Calculated maximum shift of a host atom and outward shift of the neighbours of point defects in crystals that contain carbon

For 13 point defects in crystals that contain carbon, the maximum shift of a host atom and outward shift of the neighbours were computed with SevenNet-0 using SevenNet 0.13.0, and the results are given in the table.

```
crystal    crystal structure                                                                                     defect  max. shift of a host atom (Å)  mean outward shift of neighbours (Å)
ZrNbCN                   R3m                                                          C-on-N antisite, cell of 28 atoms                          0.039                                -0.028
B13C2                   R-3m                                    C-on-B antisite (next to 5 B and 1 C), cell of 30 atoms                          0.084                                -0.010
Ta2NbC3               I4/mmm                                                               Nb vacancy, cell of 29 atoms                          0.060                                 0.028
Hf4TiC2N3                R3m                                                  N vacancy (site 1 of 3), cell of 29 atoms                          0.060                                 0.036
ZrHf2CN2              I4/mmm                                                                N vacancy, cell of 29 atoms                          0.054                                 0.037
HfTaNbC3                P3m1                                                               Hf vacancy, cell of 23 atoms                          0.070                                 0.067
Ta3Nb2C5                C2/m                                                  C vacancy (site 2 of 3), cell of 29 atoms                          0.081                                 0.071
Sc3C2F                 P-3m1                                                                C vacancy, cell of 23 atoms                          0.284                                 0.073
Zr3TiWC5                 R3m                                                  C vacancy (site 5 of 5), cell of 29 atoms                          0.167                                 0.099
ZrHfAl4C5                R3m                                                 Al vacancy (site 4 of 4), cell of 32 atoms                          0.212                                 0.143
SiC3                   P-4m2  C vacancy (next to 2 C and 2 Si), +1% biaxial strain in the (001) plane, cell of 31 atoms                          0.407                                 0.187
Si2Ge3C                 P3m1                                                         Ge-on-C antisite, cell of 54 atoms                          0.351                                 0.312
Li2Se3C             P6_3/mcm                                                               Se vacancy, cell of 35 atoms                          1.223                                 0.458
```

Of the crystals listed, the Se vacancy in Li2Se3C has the largest maximum shift of a host atom, at 1.223 Å, and the C-on-N antisite in ZrNbCN has the smallest, at 0.039 Å. Crystals with a larger outward shift of the neighbours generally have a larger maximum shift of a host atom as well. Compared with the C-on-B antisite in B13C2, the N vacancy in ZrHf2CN2 has a larger outward shift of the neighbours (0.037 Å versus -0.010 Å) but a smaller maximum shift of a host atom (0.054 Å versus 0.084 Å), contrary to the general pattern.